For 10 crystals of space group Fmmm, volume per atom, density and formation energy were calculated with r2SCAN in the unnamed plane-wave code. The table sums up what came out. The mean atomic mass in the table is not a calculated result. It follows directly from the formula.

| crystal | volume per atom (Å³) | mean atomic mass (u) | density (g/cm³) | formation energy (eV/atom) |
|---|---|---|---|---|
| In2Cd3Ag3 | 20.16 | 111.31 | 9.167 | 0.006 |
| TaMo2 | 16.34 | 124.28 | 12.632 | -0.091 |
| NbW2Si6 | 13.78 | 69.90 | 8.421 | -0.353 |
| Rb2Bi3 | 44.41 | 159.58 | 5.967 | -0.394 |
| Rb2P3 | 32.16 | 52.77 | 2.725 | -0.574 |
| ZrTaSi | 17.39 | 100.09 | 9.557 | -0.713 |
| NiCu3O4 | 10.47 | 39.17 | 6.210 | -0.837 |
| MnCu3O4 | 11.06 | 38.70 | 5.811 | -1.034 |
| Ca2LiMg2B3N6 | 11.30 | 18.01 | 2.646 | -1.143 |
| Ba2Hf2S3O3 | 19.58 | 77.58 | 6.581 | -2.801 |

TaMo2 comes out on top for density with 12.632 g/cm³, while Ca2LiMg2B3N6 sits at the bottom with 2.646 g/cm³. In most cases a higher mean atomic mass goes along with a higher density. Rb2Bi3 goes against this: its mean atomic mass is higher than that of NbW2Si6 (159.58 u against 69.90 u), yet its density is lower (5.967 g/cm³ against 8.421 g/cm³). Rb2Bi3 has the heavier atoms, but NbW2Si6 is still denser. The atoms of Rb2Bi3 each take up 44.41 Å³, while those of NbW2Si6 take up 13.78 Å³.